### Data brief: density of states near the Fermi level, net spin moment per atom and degree of spin polarisation near the Fermi level of crystals that contain yttrium

Calculations with WC in FLEUR MaX-R8.1 gave the density of states near the Fermi level, net spin moment per atom and degree of spin polarisation near the Fermi level of 9 crystals that contain yttrium, which are listed in the table. Structure relaxation had been done earlier with PBEsol. The mean atomic mass in the table was not a calculated result but followed from the formula.

```
crystal    structure  DOS within 0.2 eV of the Fermi level (states/eV per atom)  net moment per atom (μB)  mean atomic mass (u)  degree of spin polarisation (%)
GdYPt2Pb2        R3m                                                      1.096                      1.23                   175                             10.4
YRu3Pb2       P6/mmm                                                      1.065                      0.11                   134                             11.1
YRu3Sn2       P6/mmm                                                      1.027                      0.10                   105                              6.0
YIn2Ru3       P6/mmm                                                      1.079                      0.28                   104                             20.1
YGaFe3Bi       P-6m2                                                      0.905                      0.86                    89                             13.6
YCrGe3      P6_3/mmc                                                      0.351                      0.26                    72                             50.2
YNi5          P6/mmm                                                      1.024                      0.23                    64                             20.3
YFe5          P6/mmm                                                      0.903                      1.46                    61                              4.5
GdYSi4         I-4m2                                                      0.475                      1.13                    60                             13.7
```

The highest density of states near the Fermi level in the table belonged to GdYPt2Pb2 (1.096 states/eV per atom), the lowest to YCrGe3 (0.351 states/eV per atom). The mean atomic mass mostly rose with the density of states near the Fermi level across the table. An exception appeared between YFe5 and YCrGe3. The density of states near the Fermi level was 0.903 states/eV per atom for YFe5 and 0.351 states/eV per atom for YCrGe3, but the mean atomic mass was 61 u and 72 u, so the mean atomic mass of YFe5 was lower. The density of states near the Fermi level hardly differed between GdYPt2Pb2 (1.096 states/eV per atom) and YIn2Ru3 (1.079 states/eV per atom), while the mean atomic mass did: 175 u against 104 u.